In this section we compare 10 crystals that contain oxygen. With PBE in CP2K, we calculate their formation energy and minimum direct gap, which the table lists. The mean atomic mass does not come from the calculations. It follows directly from the chemical formula.

| crystal | structure | formation energy (eV/atom) | mean atomic mass (u) | minimum direct gap (eV) |
|---|---|---|---|---|
| CaZn3O4 | R3m | -1.68 | 37.53 | 1.0 |
| Si2GeSnO8 | C2/m | -1.91 | 31.29 | 1.9 |
| Ti2Sn3O10 | Cmm2 | -2.02 | 40.79 | 1.7 |
| MgZr2ZnO6 | R3 | -2.82 | 36.81 | 4.2 |
| TiSiO4 | I-4 | -2.85 | 23.32 | 4.1 |
| Y2ZrCdO6 | P2_1/c | -2.91 | 47.74 | 2.0 |
| Zr2HfSiO8 | Pmm2 | -2.96 | 43.08 | 1.6 |
| LaScO3 | cubic perovskite | -3.31 | 46.37 | 2.7 |
| La3LuO6 | P3m1 | -3.33 | 68.77 | 4.0 |
| LaYO3 | P-3m1 | -3.39 | 55.16 | 4.0 |

The formation energy ranges from -3.39 eV/atom for LaYO3 up to -1.68 eV/atom for CaZn3O4. As a rule, the table shows a lower mean atomic mass for crystals whose formation energy is higher. The trend breaks for CaZn3O4 and TiSiO4. Although the formation energy of CaZn3O4 is higher (-1.68 eV/atom, compared with -2.85 eV/atom for TiSiO4), the mean atomic mass of CaZn3O4 is higher (37.53 u, compared with 23.32 u).